### Ionisation energy and minimum direct gap in a set of films with (010) faces that contain phosphorus

Using ABINIT 10.8.3 with PBE, we calculated the ionisation energy and minimum direct gap for 7 films with (010) faces that contain phosphorus. The table shows what came out.

| crystal | crystal structure | film | ionisation energy (eV) | minimum direct gap (eV) |
|---|---|---|---|---|
| AlGa3AsP3(010) | Cm | 5.9 Å | 5.395 | 0.62 |
| AlGa3As2P2(010) | Cm | 6.0 Å | 5.281 | 0.57 |
| Ga3SbP2(010) | Imm2 | 18.2 Å | 4.549 | 0.59 |
| AlGa2P2N(010) | Cm | 7.3 Å | 5.534 | 1.82 |
| AlGaInP3(010) | Cm | 8.0 Å | 5.474 | 1.61 |
| Al2Ga2AsP3(010) | Cm | 3.9 Å | 5.798 | 2.13 |
| In3SbP2(010) | Imm2 | 13.1 Å | 4.609 | 0.39 |

The highest ionisation energy belongs to Al2Ga2AsP3(010) (5.798 eV). The lowest ionisation energy belongs to Ga3SbP2(010) (4.549 eV). On the whole, the ionisation energy goes up with the minimum direct gap: where the minimum direct gap is larger, the ionisation energy tends to be higher too. The tendency does not hold everywhere. Compare Ga3SbP2(010) and AlGa3As2P2(010): the minimum direct gap is 0.59 eV for Ga3SbP2(010) and 0.57 eV for AlGa3As2P2(010), while the ionisation energy is 4.549 eV for Ga3SbP2(010) and 5.281 eV for AlGa3As2P2(010), so the ionisation energy of Ga3SbP2(010) is lower.